**Exercise on crystals that contain scandium: longitudinal speed of sound, maximum zone-centre phonon frequency without LO shift and bulk modulus**

We start from 15 crystals that contain scandium. For each of them the table gives the longitudinal speed of sound, maximum zone-centre phonon frequency without LO shift and bulk modulus, calculated at the MACE-MPA-0 level with MACE.

\begin{tabular}{lrrrr}
\hline
crystal & structure & longitudinal speed of sound (km/s) & max. phonon at Γ, no LO shift (cm⁻¹) & bulk modulus (GPa) \\
\hline
Sc10Si3Ge3 & P-62m & 6.50 & 297 & 78.0 \\
Sc2AlGa & Cmmm & 5.78 & 290 & 75.6 \\
LaScTa2O8 & P2 & 5.22 & 784 & 136.6 \\
Sc6In2O & Fm-3m & 5.38 & 346 & 72.5 \\
LaScO3 & C2/c & 6.46 & 662 & 139.8 \\
Ca2ScTaO6 & Pmm2 & 5.84 & 794 & 102.7 \\
ScAl2GaS6 & R3 & 6.57 & 343 & 90.8 \\
Sc2N & I4\_1/amd & 7.75 & 443 & 113.3 \\
Sc2Ga3In3O12 & R3 & 6.47 & 621 & 160.2 \\
ScIn3O6 & Cm & 5.49 & 619 & 131.7 \\
ScVAl2 & Pmmm & 6.77 & 297 & 102.9 \\
Sc2Ga4FeGe2 & I4/mmm & 4.92 & 274 & 88.2 \\
Sr2ScMnO5F & Pmmm & 6.97 & 672 & 121.7 \\
CuScO2 & P6\_3/mmc & 6.58 & 720 & 139.1 \\
YSc3N & Pm-3m & 5.30 & 229 & 63.1 \\
\hline
\end{tabular}

In most cases, the crystal with the higher bulk modulus also has the higher maximum zone-centre phonon frequency without LO shift. Sc2Ga3In3O12 and Ca2ScTaO6 go against this. The bulk modulus is higher for Sc2Ga3In3O12 (160.2 GPa) than for Ca2ScTaO6 (102.7 GPa), whereas the maximum zone-centre phonon frequency without LO shift of Sc2Ga3In3O12, 621 cm⁻¹, is lower than that of Ca2ScTaO6, 794 cm⁻¹. Another case that goes against the trend involves Sc2Ga4FeGe2 and Sc6In2O. Although the bulk modulus of Sc2Ga4FeGe2 (88.2 GPa) is higher than that of Sc6In2O (72.5 GPa), the maximum zone-centre phonon frequency without LO shift of Sc2Ga4FeGe2 (274 cm⁻¹) is lower than that of Sc6In2O (346 cm⁻¹). The maximum zone-centre phonon frequency without LO shift ranges from 229 cm⁻¹ for YSc3N to 794 cm⁻¹ for Ca2ScTaO6. Split the table into the 8 crystals that contain oxygen and the rest. The mean maximum zone-centre phonon frequency without LO shift is 652 cm⁻¹ in the first group and 310 cm⁻¹ in the second. With a bulk modulus of 102.7 GPa and 102.9 GPa, Ca2ScTaO6 and ScVAl2 are almost alike in this respect. Their maximum zone-centre phonon frequency without LO shift is not: 794 cm⁻¹ against 297 cm⁻¹.